# Results for surface energy and mean nearest-neighbour distance of films that contain tellurium

Calculated values of the surface energy and mean nearest-neighbour distance are given below for 10 films that contain tellurium. They were obtained with SevenNet-l3i5, using SevenNet.

```
crystal,crystal structure,film,surface energy (J/m²),mean nearest-neighbour distance (Å)
Sn2TeSe(11-20),R-3m,10.8 Å,0.3,2.94
CdHg4Te5(100),I-4m2,9.4 Å,0.1,2.81
CdTe(10-10),P3_221,9.3 Å,0.2,2.80
Hg3TeSe2(010),Imm2,20.4 Å,0.1,2.71
PtTe(10-11),R-3m,6.8 Å,0.5,2.60
FeCoTe2(100),Imm2,3.9 Å,0.2,2.56
Bi2TeO2(101),I4/mmm,11.4 Å,0.3,2.46
Ni3Te2(010),P2_1/m,7.5 Å,0.5,2.45
FeTe2(001),Pnnm,5.8 Å,0.6,2.43
TeO3(100),Pnma,10.6 Å,0.9,1.91
```

Crystals with a larger mean nearest-neighbour distance tend to have a lower surface energy. An exception is provided by Sn2TeSe(11-20) and Hg3TeSe2(010). The mean nearest-neighbour distance is larger for Sn2TeSe(11-20), at 2.94 Å compared with 2.71 Å, yet the surface energy of Sn2TeSe(11-20) is higher, at 0.3 J/m² compared with 0.1 J/m².